**Calculated volume per atom and elastic constant C13 of crystals of space group P4/nmm**

For 15 crystals of space group P4/nmm, we calculated the volume per atom and elastic constant C13 with PET-OMAD-S, using UPET, and the results are collected in the table below.

```
crystal    volume per atom (Å³)  C13 (GPa)
GaInN2                     11.1        126
LiBe2CdGe                  15.3         40
VWN                        10.9        148
AlWN                       12.1         90
RbCdSb                     33.0         13
KPbSb                      38.3         15
CaZnSbF                    19.4         32
TaNbN                      12.9        143
CaMgSi                     22.7         28
NaLiSe                     19.7         20
PdWGe                      15.7        128
NaMgAs                     22.8         18
SrZnAsF                    18.7         37
LiBeAs                     14.1         19
KMgBi                      32.9         11
```

Of all the entries, VWN reaches the highest elastic constant C13, 148 GPa, whereas KMgBi shows the lowest, 11 GPa. The elastic constant C13 and the volume per atom largely run against each other, so a higher elastic constant C13 mostly comes with a smaller volume per atom. The trend does not hold for CaZnSbF and LiBeAs. Although the elastic constant C13 of CaZnSbF, 32 GPa, is higher than that of LiBeAs, 19 GPa, its volume per atom is larger, at 19.4 Å³ against 14.1 Å³. The same kind of exception also appears for KPbSb and KMgBi, where the higher elastic constant C13 belongs to KPbSb (15 GPa against 11 GPa) and yet the volume per atom of KPbSb is larger, at 38.3 Å³ compared with 32.9 Å³ for KMgBi.